### Comparing films that contain mercury by surface energy and mean nearest-neighbour distance

In this example, MACE 0.3.16 and MACE-MPA-0 were used to calculate the surface energy and mean nearest-neighbour distance for 18 films that contain mercury, and the results are collected in the table below.

```
crystal            crystal structure    film  surface energy (J/m²)  mean nearest-neighbour distance (Å)
MgHg4S5(100)                   I-4m2   8.3 Å                  0.208                                2.500
Na2HgO2(110)                  I4/mmm   9.8 Å                  0.236                                2.152
MgCd3HgTe5(100)                 Imm2   7.0 Å                  0.186                                2.810
LiHg(110)                  CsCl type   4.6 Å                  0.496                                2.934
ZnHg4S5(11-20)                   R3m   8.3 Å                  0.150                                2.469
Hg2TeSe(11-20)                  P3m1   4.6 Å                  0.056                                2.687
Hg2AsI(11-20)                    R3m   6.7 Å                  0.040                                2.628
MgHg2(100)                    I4/mmm   9.8 Å                  0.448                                3.013
HgSe(110)                zinc blende  15.5 Å                  0.129                                2.674
MgHg2SeS2(11-20)                P3m1   4.3 Å                  0.132                                2.444
HgPd2Pt(010)                    C2/m   8.7 Å                  1.276                                2.740
AlInHgO4(11-20)                  R3m   6.7 Å                  0.559                                1.946
ZnCdHgTe3(010)                  Imm2   4.6 Å                  0.122                                2.715
ZnHgSe2(100)                  Pna2_1  10.7 Å                  0.183                                2.501
HgPbS2(11-20)                    R3m   4.1 Å                  0.119                                2.461
ZnHgSeS(11-20)                  P3m1   6.1 Å                  0.209                                2.403
LaHg(110)                  CsCl type  11.1 Å                  0.636                                3.346
Zn2Cd2HgS5(11-20)                R3m   6.1 Å                  0.312                                2.419
```

The largest mean nearest-neighbour distance belongs to LaHg(110), at 3.346 Å. At the other end sits AlInHgO4(11-20), whose mean nearest-neighbour distance of 1.946 Å is the smallest in the table. Next, look at mean nearest-neighbour distance against surface energy. Here the values do not follow any clear pattern. Even with almost the same mean nearest-neighbour distance, 2.740 Å for HgPd2Pt(010) and 2.715 Å for ZnCdHgTe3(010), these two crystals differ clearly in surface energy, at 1.276 J/m² and 0.122 J/m².